# Elemental crystals compared by volume per atom, density and net spin moment per atom

The volume per atom, density and net spin moment per atom of 6 elemental crystals were calculated with PBEsol, using the unnamed code, and are collected in the table.

| crystal | structure | volume per atom (Å³) | density (g/cm³) | net moment per atom (μB) |
|---|---|---|---|---|
| Co | bcc | 10.574 | 9.255 | 1.700 |
| Fe | I4/mmm | 10.169 | 9.119 | 0.000 |
| Co | Fd-3m | 10.993 | 8.902 | 1.716 |
| Mn | bcc | 10.384 | 8.785 | 0.636 |
| Fe | bcc | 10.836 | 8.558 | 2.107 |
| Gd | hcp | 31.342 | 8.331 | 7.621 |

The density tends to fall as the net spin moment per atom rises. Co (bcc) and Fe (I4/mmm) go against this: Co (bcc) has the larger net spin moment per atom (1.700 μB against 0.000 μB), yet its density is higher (9.255 g/cm³ against 9.119 g/cm³). Of all the entries, Co (bcc) has the highest density, at 9.255 g/cm³. The lowest is that of Gd, at 8.331 g/cm³.